Calculated defect formation energy, maximum gap near the Fermi level and maximum shift of a host atom for hydrogen interstitials

For 11 hydrogen interstitials I calculated the defect formation energy, maximum gap near the Fermi level and maximum shift of a host atom with PBEsol, using VASP. The results are in the table below.

| crystal | crystal structure | defect | defect formation energy (eV) | max. gap near the Fermi level (eV) | max. shift of a host atom (Å) |
|---|---|---|---|---|---|
| LiAlO2 | R-3m | H interstitial, cell of 29 atoms | 3.6 | 2.921 | 0.13 |
| SiC | R3m | H interstitial, cell of 41 atoms | 2.8 | 1.421 | 0.13 |
| SiO2 | P1 | H interstitial, cell of 25 atoms | 2.3 | 4.473 | 0.01 |
| Hf3N4 | I-43d | H interstitial, cell of 29 atoms | 2.1 | 0.993 | 0.15 |
| GeO2 | P4_2/mnm | H interstitial, cell of 25 atoms | 1.6 | 1.732 | 0.26 |
| Al5GaAs6 | Pmm2 | H interstitial, cell of 25 atoms | 1.6 | 1.319 | 0.52 |
| BaCaGa4O8 | Imm2 | H interstitial, cell of 29 atoms | 1.5 | 2.940 | 0.46 |
| MgZn2O3 | I-4m2 | H interstitial, cell of 31 atoms | 1.2 | 1.271 | 0.63 |
| MgZnCdO3 | Cm | H interstitial, +1% biaxial strain in the (11-20) plane, cell of 25 atoms | 1.1 | 0.721 | 0.22 |
| YVO4 | I4_1/amd | H interstitial, cell of 37 atoms | 0.8 | 2.860 | 0.47 |
| Ta2O5 | Cmmm | H interstitial, cell of 29 atoms | 0.2 | 2.314 | 0.40 |

- Crystals with a higher defect formation energy mostly have a smaller maximum shift of a host atom, though not in every case.
- One case against the trend: for the H interstitial in Al5GaAs6 the defect formation energy is 1.6 eV and the maximum shift of a host atom is 0.52 Å, for the H interstitial in MgZnCdO3 the defect formation energy is 1.1 eV and the maximum shift of a host atom is 0.22 Å. The higher defect formation energy here comes with the larger maximum shift of a host atom.
- Defect formation energy ranges from 0.2 eV for the H interstitial in Ta2O5 up to 3.6 eV for the H interstitial in LiAlO2.

I treat the defects as neutral, with energies given for atoms exchanged with the pure elements.